Crystals of space group Pmmm, with calculated mean nearest-neighbour distance and density

For 9 crystals of space group Pmmm, the mean nearest-neighbour distance and density were calculated with r2SCAN in the unnamed plane-wave code and collected in the table below. The column of mean atomic masses was obtained from the formulas, not from the calculations.

| crystal | mean nearest-neighbour distance (Å) | mean atomic mass (u) | density (g/cm³) |
|---|---|---|---|
| AgAu7 | 2.90 | 186 | 17.64 |
| CoCuAuSn | 2.67 | 110 | 12.30 |
| In3Ru2Pb | 2.76 | 126 | 9.64 |
| Fe2Co3Ni3 | 2.47 | 58 | 8.84 |
| Ti3TaMn4 | 2.57 | 68 | 8.50 |
| Zr2Pb2N3F3 | 2.27 | 70 | 7.67 |
| NiIr2RuSi8 | 2.38 | 64 | 7.31 |
| TiPdSi2 | 2.63 | 53 | 6.23 |
| Na3InS2 | 2.66 | 41 | 2.47 |

AgAu7 showed the highest density in the table (17.64 g/cm³), while the lowest density, 2.47 g/cm³, was found for Na3InS2. A higher density mostly went together with a higher mean atomic mass. An exception was Fe2Co3Ni3: its density of 8.84 g/cm³ was higher than the 7.67 g/cm³ of Zr2Pb2N3F3, yet its mean atomic mass, 58 u, was lower than that of Zr2Pb2N3F3, 70 u. The lower density of Zr2Pb2N3F3 compared with Fe2Co3Ni3 came from the larger volume per atom of Zr2Pb2N3F3, 15.07 Å³ against 10.91 Å³. This outweighed its heavier atoms.